Using UPET 0.3.1 with PET-OMAD-S, the density, Young's modulus and Debye temperature were calculated for each of 7 crystals of space group P4/mmm that contain arsenic, and the table records the results.

```json
[
  {"crystal": "Sc5GaAs6", "density (g/cm³)": 5.19, "Young's modulus (GPa)": 108.8, "elastic Debye temperature (K)": 350.42},
  {"crystal": "Sc2SbAs", "density (g/cm³)": 5.36, "Young's modulus (GPa)": 106.9, "elastic Debye temperature (K)": 330.83},
  {"crystal": "YAl2InAs4", "density (g/cm³)": 5.47, "Young's modulus (GPa)": 87.7, "elastic Debye temperature (K)": 297.59},
  {"crystal": "LuAl2InAs4", "density (g/cm³)": 6.48, "Young's modulus (GPa)": 72.6, "elastic Debye temperature (K)": 249.19},
  {"crystal": "La2AsP", "density (g/cm³)": 5.68, "Young's modulus (GPa)": 45.3, "elastic Debye temperature (K)": 187.16},
  {"crystal": "Zn4InAs3", "density (g/cm³)": 6.27, "Young's modulus (GPa)": 39.0, "elastic Debye temperature (K)": 186.86},
  {"crystal": "La2SbAs", "density (g/cm³)": 6.24, "Young's modulus (GPa)": 35.6, "elastic Debye temperature (K)": 151.80}
]
```

The ranking by Debye temperature reproduced the ranking by Young's modulus exactly. The Debye temperature was highest for Sc5GaAs6 and lowest for La2SbAs, with values of 350.42 K and 151.80 K.